Collected below are the densities of states near the Fermi level of 12 crystals that contain sulfur, obtained from LDA calculations carried out with GPAW. The structures used here are those obtained from a preceding relaxation with rev-vdW-DF2. Unlike the other columns, the mean atomic mass requires no calculation, since it is fixed by the formula.

\begin{tabular}{lrrr}
\hline
crystal & structure & DOS within 0.2 eV of the Fermi level (states/eV per atom) & mean atomic mass (u) \\
\hline
CoPS3 & C2/m & 0.410 & 37.22 \\
MgCu3S4 & P4mm & 0.336 & 42.90 \\
CoSbS3 & P4mm & 0.779 & 55.37 \\
NiSBr & Pmmn & 0.572 & 56.89 \\
PdSb2S6 & C2/m & 0.299 & 60.26 \\
MoSbS3 & P3m1 & 0.523 & 62.78 \\
CoBiS3 & P4mm & 0.720 & 72.82 \\
TiPbSe2S2 & P3m1 & 0.330 & 79.52 \\
ReSnSe2S2 & P2/m & 0.581 & 87.83 \\
NbWSe3S & P3m1 & 0.497 & 90.95 \\
HfTaSe2S2 & P-6m2 & 0.550 & 96.92 \\
WSnTe2S2 & P3m1 & 0.557 & 103.64 \\
\hline
\end{tabular}

At the upper end of the density of states near the Fermi level values stands CoSbS3 with 0.779 states/eV per atom. The lower end is held by PdSb2S6, with 0.299 states/eV per atom. In this set, knowing the mean atomic mass of a crystal says little about its density of states near the Fermi level.